Films with (11-20) faces: surface energy and mean nearest-neighbour distance

Using LAMMPS with EAM, the surface energy and mean nearest-neighbour distance were calculated for 11 films with (11-20) faces. The table below shows what came out.

| crystal | crystal structure | film | surface energy (J/m²) | mean nearest-neighbour distance (Å) |
|---|---|---|---|---|
| FeCo(11-20) | R-3m | 3.7 Å | 2.038 | 2.44 |
| FeCo2Ni4(11-20) | R-3m | 3.7 Å | 2.104 | 2.45 |
| Ni(11-20) | hcp | 7.3 Å | 2.030 | 2.46 |
| AlNi(11-20) | R-3m | 9.5 Å | 1.723 | 2.47 |
| Al3Co(11-20) | R-3m | 7.0 Å | 1.838 | 2.50 |
| FePd(11-20) | R-3m | 5.4 Å | 1.817 | 2.56 |
| AgPt(11-20) | R-3m | 5.6 Å | 1.839 | 2.64 |
| Al2CuAg(11-20) | P-6m2 | 8.5 Å | 1.247 | 2.65 |
| AgAu(11-20) | WC type | 7.3 Å | 1.128 | 2.75 |
| AlAg(11-20) | R-3m | 10.2 Å | 1.126 | 2.79 |
| Zr(11-20) | hcp | 11.1 Å | 1.525 | 3.16 |

Among these crystals, the mean nearest-neighbour distance is largest for Zr(11-20), where it reaches 3.16 Å. It is smallest for FeCo(11-20), at 2.44 Å. There is a tendency in the table: where the mean nearest-neighbour distance is larger, the surface energy is usually lower. It is a tendency, not a strict law, so some crystals may not follow it. One exception is given by AgPt(11-20) and AlNi(11-20), with values of mean nearest-neighbour distance of 2.64 Å and 2.47 Å and values of surface energy of 1.839 J/m² and 1.723 J/m². Here the crystal with the larger mean nearest-neighbour distance, AgPt(11-20), has the higher surface energy.